### Computed mean nearest-neighbour distance and layer spacing across sheets that contain palladium

Below are the mean nearest-neighbour distance and layer spacing for 7 sheets that contain palladium, calculated with PBE+D3(BJ) as implemented in VASP.

```
crystal	form	mean nearest-neighbour distance (Å)	layer spacing (Å)
Nb2PdS3O3	2 layers	2.16	5.54
PdPtS4	2 layers	2.38	4.70
Nb2PdS6	2 layers	2.40	5.72
Nb2PdSe3S3	2 layers	2.46	5.94
PdPtAsI	3 layers	2.56	6.17
PdAs2	5 layers	2.70	5.80
PdBi2	4 layers	2.97	6.45
```

The layer spacing spans from 4.70 Å for PdPtS4 up to 6.45 Å for PdBi2. There is a general tendency for the mean nearest-neighbour distance to be larger where the layer spacing is larger, with some exceptions. This does not hold for Nb2PdS3O3 and PdPtS4: the layer spacing of Nb2PdS3O3 is larger (5.54 Å compared with 4.70 Å), but its mean nearest-neighbour distance is smaller, 2.16 Å against 2.38 Å.